Point defects in crystals that contain oxygen: distance to the site's neighbours and change in volume per atom

This table holds calculated distance to the site's neighbours and change in volume per atom of 12 point defects in crystals that contain oxygen. Method: SevenNet-l3i5, program: SevenNet.

| crystal | crystal structure | defect | mean distance to neighbours (Å) | change in volume (%) |
|---|---|---|---|---|
| W3MoO12 | Amm2 | N-doped, cell of 32 atoms | 1.7256 | 0.7 |
| LuScTi2O7 | C2 | 25% V | 1.8464 | -0.2 |
| MgZn4CdO6 | Pmm2 | Ga-doped, cell of 24 atoms | 1.9005 | 0.2 |
| CaWO4 | I4_1/a | Nb-doped, cell of 24 atoms | 1.9118 | -2.2 |
| Sr2ZrTiO6 | I4/m | N-doped, cell of 30 atoms | 2.0189 | 0.6 |
| Zn2CdO3 | Cmc2_1 | Ni-doped, cell of 24 atoms | 2.0278 | 0.0 |
| ZrMnO3 | R3c | Ga-doped, cell of 40 atoms | 2.0771 | -0.5 |
| Sr3V2O8 | R-3m | S-doped, cell of 52 atoms | 2.1842 | 2.9 |
| SiGeO4 | C222_1 | P-doped, cell of 24 atoms | 2.2230 | 6.2 |
| ZnAl2O4 | spinel | Cd-doped, cell of 56 atoms | 2.2298 | 2.2 |
| RuO2 | P4_2/mnm | Br-doped, cell of 24 atoms | 2.2738 | 3.2 |
| HfSiSn2O8 | Cmmm | P-doped, cell of 24 atoms | 2.2789 | 4.4 |

Where the change in volume per atom is larger, the distance to the site's neighbours is usually larger too. An exception: N-doped W3MoO12 has a larger change in volume per atom than Ga-doped ZrMnO3 (0.7 % against -0.5 %), while its distance to the site's neighbours is smaller (1.7256 Å against 2.0771 Å).